### Distance to the site's neighbours, density of states near the Fermi level and change in volume per atom in a set of point defects in crystals that contain copper

The distance to the site's neighbours, density of states near the Fermi level and change in volume per atom tabulated here were calculated for 8 point defects in crystals that contain copper. The calculations used PBEsol and were run in the unnamed code.

| crystal | crystal structure | defect | mean distance to neighbours (Å) | DOS within 0.4 eV of the Fermi level (states/eV per atom) | change in volume (%) |
|---|---|---|---|---|---|
| Mg6CuSb | Amm2 | 2.08% In | 3.10 | 0.361 | -0.329 |
| CuAuSn8 | C222 | 4.17% Sb | 2.94 | 0.405 | -0.079 |
| Al2Cu | Cmcm | Hg-doped, cell of 36 atoms | 2.80 | 0.326 | 1.062 |
| Ti2Cu | I4/mmm | 20% Ni | 2.73 | 0.736 | -0.993 |
| CuSn | NiAs type | 6.25% In | 2.70 | 0.293 | -0.088 |
| Cu2Sb | P4/nmm | Ge-doped, cell of 24 atoms | 2.64 | 0.295 | -1.803 |
| Al5Ni2Cu3 | Cm | 16.7% Co | 2.56 | 0.324 | -0.111 |
| BeCu2GeSe4 | I-42m | As-doped, cell of 32 atoms | 2.32 | 0.248 | -0.254 |

Of the crystals listed, Ti2Cu with 20% Ni has the highest density of states near the Fermi level, at 0.736 states/eV per atom, and As-doped BeCu2GeSe4 the lowest density of states near the Fermi level, at 0.248 states/eV per atom. Crystals with a higher density of states near the Fermi level tend, on the whole, to have a larger distance to the site's neighbours as well.

Ti2Cu with 20% Ni and Mg6CuSb with 2.08% In illustrate an exception: the density of states near the Fermi level of Ti2Cu with 20% Ni (0.736 states/eV per atom) is higher than that of Mg6CuSb with 2.08% In (0.361 states/eV per atom), but the distance to the site's neighbours of Ti2Cu with 20% Ni (2.73 Å) is smaller than that of Mg6CuSb with 2.08% In (3.10 Å). Likewise, Al5Ni2Cu3 with 16.7% Co has a higher density of states near the Fermi level than CuSn with 6.25% In (0.324 states/eV per atom and 0.293 states/eV per atom respectively), whereas its distance to the site's neighbours, at 2.56 Å, is smaller than that of CuSn with 6.25% In, at 2.70 Å.